Table of surface energy, mean nearest-neighbour distance, work function and density of states near the Fermi level for films with (11-20) faces

For 8 films with (11-20) faces, we report the surface energy, mean nearest-neighbour distance, work function and density of states near the Fermi level as obtained from calculations with LDA, run in GPAW.

```
crystal          crystal structure    film  surface energy (J/m²)  mean nearest-neighbour distance (Å)  work function (eV)  DOS within 0.2 eV of the Fermi level (states/eV per atom)
HfTiN2(11-20)                P-6m2   9.0 Å                    3.2                                2.066               4.056                                                       0.58
BaSi2(11-20)                P6/mmm  10.2 Å                    0.6                                2.705               3.314                                                       0.32
AuSn(11-20)              NiAs type   6.5 Å                    0.9                                2.773               4.646                                                       0.69
TaNbC2(11-20)                 R-3m   9.4 Å                    3.7                                2.138               4.201                                                       0.40
Co2NiGe2(11-20)               P3m1   7.7 Å                    1.9                                2.314               5.069                                                       1.07
V2CO(11-20)                   R-3m   4.4 Å                    2.9                                1.956               4.311                                                       0.82
ZnGaNiBi(11-20)               P3m1   4.1 Å                    0.9                                2.371               4.510                                                       0.66
Al3CoAu(11-20)                P3m1   4.1 Å                    1.7                                2.430               4.796                                                       0.66
```

Looking at the mean nearest-neighbour distance and the surface energy side by side, one tends to fall as the other rises: a larger mean nearest-neighbour distance mostly comes with a lower surface energy. An example that runs the other way is TaNbC2(11-20), whose mean nearest-neighbour distance of 2.138 Å is larger than the 1.956 Å of V2CO(11-20), while its surface energy, 3.7 J/m², is higher than the 2.9 J/m² found for V2CO(11-20).